# Table of band gap, density and mean nearest-neighbour distance for crystals of space group I-42m that contain oxygen

We now look at 19 crystals of space group I-42m that contain oxygen. Their band gap, density and mean nearest-neighbour distance, as given below, come from LDA calculations carried out in SIESTA. The mean atomic mass follows from the formula and does not depend on the calculations. As a rule, band gaps from LDA come out smaller than those found by measurement. We should remember that volumes from LDA tend to be slightly too small, which makes the densities slightly too high.

| crystal | mean atomic mass (u) | band gap (eV) | density (g/cm³) | mean nearest-neighbour distance (Å) |
|---|---|---|---|---|
| TiSn3O8 | 44.3 | 1.8 | 6.807 | 1.98 |
| SrCaZr2O6 | 40.6 | 3.7 | 5.183 | 2.15 |
| CaZn3O4 | 37.5 | 1.7 | 4.976 | 1.98 |
| VAu4O4 | 100.3 | 0.0 | 11.465 | 1.94 |
| CsRb2TaO8 | 51.1 | 3.3 | 5.290 | 1.85 |
| SrZrAl2O6 | 32.9 | 2.8 | 5.549 | 1.96 |
| KYNb2O6 | 41.0 | 0.0 | 5.616 | 2.10 |
| CaZr2PbO6 | 52.6 | 3.3 | 6.649 | 2.16 |
| Zr3TiO8 | 37.5 | 3.4 | 5.825 | 1.97 |
| Hf3TiO8 | 59.3 | 3.4 | 9.447 | 1.96 |
| Pd4Se3O | 84.8 | 0.0 | 7.892 | 2.21 |
| Rb3TaO8 | 47.1 | 3.2 | 5.128 | 1.84 |
| BaCaZr2O6 | 45.6 | 3.7 | 5.629 | 2.18 |
| Cs2RbTaO8 | 55.0 | 3.2 | 5.485 | 1.86 |
| KNb2BiO6 | 53.0 | 0.0 | 6.969 | 2.13 |
| CaTi2PbO6 | 43.9 | 1.9 | 6.432 | 2.05 |
| SrHf2PbO6 | 74.8 | 3.4 | 9.369 | 2.16 |
| Pd4SeO3 | 69.1 | 0.0 | 8.221 | 2.08 |
| KScNb2O6 | 36.6 | 0.0 | 5.189 | 2.09 |

The highest density in the table belongs to VAu4O4 (11.465 g/cm³). The lowest density belongs to CaZn3O4 (4.976 g/cm³). Crystals with a higher mean atomic mass mostly have a higher density as well, although this is a tendency rather than a strict rule. An exception appears with Rb3TaO8 and Zr3TiO8. The density of Rb3TaO8 is lower (5.128 g/cm³, against 5.825 g/cm³ for Zr3TiO8), even though Rb3TaO8 has the higher mean atomic mass (47.1 u, against 37.5 u). The lower density of Rb3TaO8 comes entirely from the space its atoms occupy. Its volume per atom is 15.255 Å³, whereas for Zr3TiO8 it is 10.679 Å³, and this difference is large enough to offset the heavier atoms of Rb3TaO8. We see the same kind of departure when comparing Cs2RbTaO8 with TiSn3O8. Here Cs2RbTaO8 has the higher mean atomic mass, 55.0 u as opposed to 44.3 u, and yet its density (5.485 g/cm³) is lower than that of TiSn3O8 (6.807 g/cm³). At first sight it may seem odd that Cs2RbTaO8 is less dense than TiSn3O8 although its atoms are heavier. The explanation is that they take up more room, with a volume per atom of 16.656 Å³ against 10.815 Å³. Since density is mean atomic mass divided by volume per atom, this is the whole reason. The 3 crystals that contain rubidium have a mean density of 5.301 g/cm³, while the others have a mean of 6.951 g/cm³.